**Films that contain nickel: maximum atomic spin moment and density of states near the Fermi level**

Values of maximum atomic spin moment and density of states near the Fermi level for 10 films that contain nickel follow. They were calculated with revPBE in SIESTA 5.4.2. The crystal structures had been relaxed with PBE before these calculations.

| crystal | crystal structure | film | max. spin moment of an atom (μB) | DOS within 0.2 eV of the Fermi level (states/eV per atom) |
|---|---|---|---|---|
| Fe5Ni9Pd6(111) | – | 10 Å, Pd at the surface | 3.15 | 0.76 |
| FeNi3(111) | – | 10 Å, Ni at the surface | 3.08 | 0.81 |
| Fe5Ni9Pt6(111) | – | 10 Å, Pt at the surface | 3.06 | 0.74 |
| Fe4Ni(001) | I4/mmm | 7.1 Å | 3.04 | 1.30 |
| Fe2CoNi(110) | P4/mmm | 8.2 Å | 3.03 | 0.71 |
| Fe5Co6Ni9(111) | – | 10 Å, Co at the surface | 2.97 | 0.91 |
| HfFe2Ni2As2(001) | – | 8 Å, Fe at the surface | 2.69 | 0.94 |
| Ni3Pt(10-10) | – | 9 Å, Pt at the surface | 0.75 | 1.70 |
| Ni3Au(10-10) | – | 9 Å, Au at the surface | 0.70 | 1.59 |
| Ni3Cu(10-10) | – | 9 Å, Cu at the surface | 0.69 | 1.61 |

On the whole, the maximum atomic spin moment is smaller where the density of states near the Fermi level is higher. The trend does not hold for FeNi3(111) and Fe2CoNi(110). FeNi3(111) has the higher density of states near the Fermi level, 0.81 states/eV per atom against 0.71 states/eV per atom, but its maximum atomic spin moment is larger, 3.08 μB against 3.03 μB.

The tendency fails for Fe4Ni(001) and Fe5Co6Ni9(111) too: although the density of states near the Fermi level of Fe4Ni(001) (1.30 states/eV per atom) is higher than that of Fe5Co6Ni9(111) (0.91 states/eV per atom), its maximum atomic spin moment (3.04 μB) is larger than that of Fe5Co6Ni9(111) (2.97 μB). At 1.70 states/eV per atom, the density of states near the Fermi level of Ni3Pt(10-10) is the highest density of states near the Fermi level in the table. At 0.71 states/eV per atom, that of Fe2CoNi(110) is the lowest density of states near the Fermi level.